**Films with (110) faces: calculated mean nearest-neighbour distance, density of states near the Fermi level and surface energy**

For 9 films with (110) faces, the mean nearest-neighbour distance, density of states near the Fermi level and surface energy given below were calculated with WC using SIESTA.

```
crystal,crystal structure,film,mean nearest-neighbour distance (Å),DOS within 0.2 eV of the Fermi level (states/eV per atom),surface energy (J/m²)
NiCu(110),P4/mmm,10.5 Å,2.4393,1.665,2.521
Ti(110),fcc,18.6 Å,2.8127,1.640,2.226
FeCo(110),Cmme,9.1 Å,2.3514,0.967,3.162
TiMoN(110),I4_1md,7.4 Å,1.9854,0.855,3.098
Al3Rh(110),P4/mmm,6.0 Å,2.6139,0.643,1.730
FeN(110),zinc blende,10.5 Å,1.7842,0.632,1.813
ZnNi(110),P4/mmm,11.5 Å,2.4485,0.546,2.295
LuS(110),rock salt,7.5 Å,2.6148,0.428,1.300
LiPd2Sb(110),Heusler,11.3 Å,2.6655,0.416,0.973
```

The surface energy and the density of states near the Fermi level tend to rise together: a higher surface energy usually means a higher density of states near the Fermi level. For FeCo(110) and NiCu(110), the surface energy is 3.162 J/m² and 2.521 J/m², and the density of states near the Fermi level is 0.967 states/eV per atom and 1.665 states/eV per atom. Here the crystal with the higher surface energy has the lower density of states near the Fermi level, against the tendency. Among these crystals, LiPd2Sb(110) has the lowest density of states near the Fermi level, 0.416 states/eV per atom, while that of NiCu(110) is highest, 1.665 states/eV per atom.